For 7 point defects in crystals that contain yttrium, the table gives the gap between filled and empty levels and defect formation energy as calculated with r2SCAN in the unnamed plane-wave code.

| crystal | crystal structure | defect | gap between filled and empty levels (eV) | defect formation energy (eV) |
|---|---|---|---|---|
| Y3Al2GaIn2N8 | Cm | Ga interstitial, cell of 33 atoms | 0.00 | 5.236 |
| Y2Sc4O9 | R3 | Y vacancy (7-fold site), cell of 59 atoms | 0.00 | 13.411 |
| Y4Te4SeS | Imm2 | Y vacancy (next to 1 S and 2 Se), cell of 29 atoms | 0.00 | 5.554 |
| YScInN3 | P3m1 | Y-on-In antisite, cell of 24 atoms | 1.35 | -3.836 |
| YAlIn2O6 | R3 | O vacancy (site 2 of 2), cell of 39 atoms | 2.20 | 4.947 |
| LaY3O6 | P3m1 | La-on-Y antisite (site 3 of 3), cell of 30 atoms | 4.55 | 0.453 |
| YScSi2O7 | C2 | O interstitial, cell of 34 atoms | 4.66 | 1.760 |

A larger gap between filled and empty levels generally goes with a lower defect formation energy. An exception: the O interstitial in YScSi2O7, with a larger gap between filled and empty levels than the Y-on-In antisite in YScInN3 (4.66 eV against 1.35 eV), has a defect formation energy of 1.760 eV, which is higher than the -3.836 eV of the Y-on-In antisite in YScInN3. Of the crystals in the table, 4 contain oxygen. Their mean gap between filled and empty levels is 2.85 eV, against 0.45 eV for the remaining ones.

The defects are neutral, and their energies refer to atoms exchanged with the pure elements.